For 16 films with (100) faces, the table gives the density of states near the Fermi level, maximum atomic spin moment and surface energy as obtained from PBEsol calculations carried out with GPAW.

```
crystal,crystal structure,film,DOS within 0.2 eV of the Fermi level (states/eV per atom),max. spin moment of an atom (μB),surface energy (J/m²)
CuSnO2(100),I4mm,3.8 Å,0.22,0.000,0.41
CrO2(100),P4_2/mnm,8.8 Å,0.37,2.134,1.14
VO2(100),rutile,4.6 Å,0.39,0.998,0.84
Mn2Ga5(100),P4/mbm,13.0 Å,0.44,2.682,1.38
VCuTeO(100),P4/nmm,5.4 Å,0.47,2.016,0.62
NbVO4(100),I-4m2,7.7 Å,0.53,1.684,0.75
CsCoCuS2(100),I-4m2,7.7 Å,0.65,1.871,0.38
CoCu(100),P4/nmm,7.1 Å,0.86,1.763,2.31
CoNiCu(100),C2/m,18.3 Å,1.04,1.736,2.58
FeCo2Ni3(100),C2/m,4.0 Å,1.06,2.799,2.29
Fe3Co(100),Pmma,4.0 Å,1.09,2.712,2.75
Fe5Ni2(100),C2/m,12.2 Å,1.11,2.594,2.68
Co2Pd(100),Immm,3.9 Å,1.14,1.987,2.38
CoNiCu2(100),I-4m2,5.3 Å,1.26,1.822,2.25
Co2NiCu(100),I4/mmm,6.9 Å,1.33,1.840,2.51
CoNi4(100),C2/m,3.5 Å,1.67,1.890,2.74
```

On the whole, the density of states near the Fermi level is higher where the surface energy is higher. An exception is found in CrO2(100) and CsCoCuS2(100), where the crystal with the higher surface energy, CrO2(100) (1.14 J/m² against 0.38 J/m²), has the lower density of states near the Fermi level, 0.37 states/eV per atom against 0.65 states/eV per atom. Of the crystals listed, CoNi4(100) has the highest density of states near the Fermi level, 1.67 states/eV per atom, and CuSnO2(100) the lowest, 0.22 states/eV per atom.